Using UPET 0.3.1 and the PET-OMAD-S method, we computed the maximum zone-centre phonon frequency without LO shift, longitudinal speed of sound and elastic constant C11 for 11 crystals that contain indium, and the table gathers them in one place.

```json
[
  {"crystal": "Y2ScInN4", "structure": "R-3m", "max. phonon at Γ, no LO shift (cm⁻¹)": 591.42, "longitudinal speed of sound (km/s)": 6.95, "C11 (GPa)": 324},
  {"crystal": "Ga2In5N7", "structure": "R3m", "max. phonon at Γ, no LO shift (cm⁻¹)": 652.45, "longitudinal speed of sound (km/s)": 5.67, "C11 (GPa)": 226},
  {"crystal": "Ba3In2O5F2", "structure": "I4/mmm", "max. phonon at Γ, no LO shift (cm⁻¹)": 668.38, "longitudinal speed of sound (km/s)": 4.71, "C11 (GPa)": 150},
  {"crystal": "GaIn2AsP2", "structure": "I-4m2", "max. phonon at Γ, no LO shift (cm⁻¹)": 323.80, "longitudinal speed of sound (km/s)": 4.63, "C11 (GPa)": 113},
  {"crystal": "Ga3In2As4P", "structure": "R3m", "max. phonon at Γ, no LO shift (cm⁻¹)": 347.69, "longitudinal speed of sound (km/s)": 4.42, "C11 (GPa)": 108},
  {"crystal": "In2CuAsS2", "structure": "I-4m2", "max. phonon at Γ, no LO shift (cm⁻¹)": 298.20, "longitudinal speed of sound (km/s)": 4.29, "C11 (GPa)": 111},
  {"crystal": "In5As3P2", "structure": "R3m", "max. phonon at Γ, no LO shift (cm⁻¹)": 318.95, "longitudinal speed of sound (km/s)": 4.20, "C11 (GPa)": 100},
  {"crystal": "In3As2P", "structure": "I-4m2", "max. phonon at Γ, no LO shift (cm⁻¹)": 299.13, "longitudinal speed of sound (km/s)": 4.14, "C11 (GPa)": 98},
  {"crystal": "Ga2In5As7", "structure": "R3m", "max. phonon at Γ, no LO shift (cm⁻¹)": 249.55, "longitudinal speed of sound (km/s)": 4.02, "C11 (GPa)": 94},
  {"crystal": "GaInSe3", "structure": "P6_3/mmc", "max. phonon at Γ, no LO shift (cm⁻¹)": 259.80, "longitudinal speed of sound (km/s)": 3.81, "C11 (GPa)": 82},
  {"crystal": "GaIn3Sb4", "structure": "R3m", "max. phonon at Γ, no LO shift (cm⁻¹)": 200.86, "longitudinal speed of sound (km/s)": 3.52, "C11 (GPa)": 74}
]
```

The longitudinal speed of sound and the elastic constant C11 are broadly linked, in that crystals with a higher longitudinal speed of sound mostly show a higher elastic constant C11. One exception is Ga3In2As4P. Its longitudinal speed of sound of 4.42 km/s is higher than the 4.29 km/s of In2CuAsS2, but its elastic constant C11, at 108 GPa, is lower than that of In2CuAsS2, at 111 GPa. The longitudinal speed of sound ranges from 3.52 km/s for GaIn3Sb4 up to 6.95 km/s for Y2ScInN4.